# Table of lattice parameter a, band gap and density for crystals of space group R-3c that contain hydrogen

This page collects the lattice parameter a, band gap and density of 6 crystals of space group R-3c that contain hydrogen, as calculated with PBE in VASP.

```
crystal,a (Å),band gap (eV),density (g/cm³)
AlH3,4.4751,2.180,1.5
CoH3,3.9053,0.000,4.7
RhH3,4.1935,0.160,6.4
RuH3,4.3601,0.000,6.7
TaHO3,4.6854,2.416,8.3
IrH3,4.2208,0.696,11.6
```

Crystals with a larger band gap mostly show a larger lattice parameter a as well, with some exceptions. One exception is RhH3 against RuH3: RhH3 has the larger band gap (0.160 eV against 0.000 eV), yet its lattice parameter a is smaller, at 4.1935 Å compared with 4.3601 Å.